For 19 crystals that contain zirconium, the volume per atom, formation energy and maximum zone-centre phonon frequency without LO shift were calculated with SevenNet-0 using SevenNet 0.13.0. The results are collected in the following table. Do not count the mean atomic mass among the results. You can work it out from the formula.

| crystal | structure | mean atomic mass (u) | volume per atom (Å³) | formation energy (eV/atom) | max. phonon at Γ, no LO shift (cm⁻¹) |
|---|---|---|---|---|---|
| ZrSi5N8 | Pm | 25 | 11.758 | -1.06 | 1064 |
| ZrSiGe2O6 | P4/mmm | 36 | 12.217 | -1.78 | 961 |
| Ca2ZrRuO6 | C2/m | 37 | 12.697 | -2.52 | 721 |
| Sr2ZrNbO6 | I4/m | 46 | 13.965 | -3.00 | 682 |
| SrZrRu2O6 | Fm-3m | 48 | 12.115 | -1.44 | 710 |
| Sc2ZrPbO6 | P4/mmm | 48 | 13.011 | -2.54 | 836 |
| Zr4CN3 | C2/m | 52 | 12.517 | -1.54 | 549 |
| CaZrNbPbO6 | F-43m | 53 | 14.140 | -2.53 | 758 |
| Zr2HfTaO8 | P-4m2 | 56 | 11.351 | -3.16 | 580 |
| Zr2SN | P4/mmm | 57 | 14.878 | -1.29 | 373 |
| Sr2Zr2Se3O3 | Pmmm | 64 | 21.788 | -2.15 | 804 |
| ZrSnPb2O6 | I4mm | 72 | 14.631 | -1.96 | 746 |
| Zr2Hf3N5 | R-3m | 79 | 11.933 | -1.76 | 488 |
| Zr3TiSe8 | Amm2 | 79 | 30.480 | -1.19 | 265 |
| ZrHf2Pb3O9 | P4/mmm | 81 | 14.542 | -2.52 | 741 |
| ZrHf2CN | R3m | 95 | 14.977 | -1.14 | 577 |
| Zr4Pt3RuSi4 | Pm | 97 | 16.549 | -1.10 | 337 |
| ZrHf3Se8 | Pmm2 | 105 | 23.567 | -1.15 | 190 |
| Zr6CuAu2 | C2/m | 112 | 20.854 | -0.31 | 193 |

The mean atomic mass and the volume per atom tend to rise together in this table. A crystal with a higher mean atomic mass will most often have a larger volume per atom. A few may break the pattern. Here is a case that breaks the rule. Zr2HfTaO8 has a mean atomic mass of 56 u, Ca2ZrRuO6 one of 37 u. So the mean atomic mass is higher for Zr2HfTaO8. Its volume per atom is 11.351 Å³, though, and that is smaller than 12.697 Å³ for Ca2ZrRuO6. For Zr3TiSe8 the volume per atom is 30.480 Å³. No crystal in the table goes above that. For Zr2HfTaO8 it is 11.351 Å³, and none goes below.